# Volume per atom and density for a set of crystals of two elements

This table holds calculated values for 17 crystals of two elements. It gives their volume per atom and density. r2SCAN in VASP was used. The mean atomic mass is not a calculated result. It follows from the formula.

```
crystal	structure	mean atomic mass (u)	volume per atom (Å³)	density (g/cm³)
AuSb2	Pa-3	146.83	25.4	9.6
SiC	P6_3mc	20.05	10.3	3.2
Ca3Pb	Cu3Au type	81.86	32.2	4.2
TiAl2	Cmmm	33.94	15.7	3.6
CdRu2	cubic Laves	104.85	16.2	10.8
PtTe2	CdI2 type	150.09	25.8	9.7
HfSi	rock salt	103.29	19.0	9.0
Al3Cu2	C2/m	41.61	14.5	4.8
AsS2	cubic Laves	46.35	17.9	4.3
CuO	P4/nmm	39.77	12.1	5.4
AlP	zinc blende	28.98	20.5	2.4
In2B	cubic Laves	80.15	23.6	5.6
SnO2	rutile	50.24	12.1	6.9
HfSi2	Cmcm	78.22	16.2	8.0
MoSn	WC type	107.33	18.8	9.5
ZnS	R3m	48.72	19.6	4.1
LaSb	rock salt	130.34	35.3	6.1
```

The mean atomic mass and the density tend to rise together. A higher mean atomic mass mostly goes with a higher density. Compare Ca3Pb and CuO. Ca3Pb has a higher mean atomic mass, 81.86 u against 39.77 u. Yet its density is lower, 4.2 g/cm³ against 5.4 g/cm³. Why is Ca3Pb less dense than CuO although its atoms are heavier? Its atoms take more room: 32.2 Å³ against 12.1 Å³. Density is mean atomic mass over volume per atom, so this decides it. Among the crystals, 3 contain aluminium. On average, their density is 3.6 g/cm³. The remaining crystals average 6.9 g/cm³.